Computed formation energy and lattice parameter c of crystals of space group P2_1/m that contain sulfur

Using VASP 6.6.1 with PBE+U, I obtained formation energy and lattice parameter c for 7 crystals of space group P2_1/m that contain sulfur. These are listed in the table.

```
crystal    formation energy (eV/atom)  c (Å)
SmGdLu2S6                       -2.37  11.25
GdEr3SeS5                       -2.33  11.30
Na3VS2O9                        -2.16   9.45
SrEuSiS4                        -1.85   8.27
Cr2S3O10                        -1.85  10.50
Eu2SiS4                         -1.84   8.22
KGdSiS4                         -1.70   8.75
```

The largest lattice parameter c in the table belongs to GdEr3SeS5 (11.30 Å), the smallest to Eu2SiS4 (8.22 Å). As a rule, the lattice parameter c is smaller where the formation energy is higher, though not in every case. This does not hold for GdEr3SeS5 and SmGdLu2S6. Although GdEr3SeS5 has the higher formation energy (-2.33 eV/atom against -2.37 eV/atom), its lattice parameter c of 11.30 Å is larger than that of SmGdLu2S6, 11.25 Å.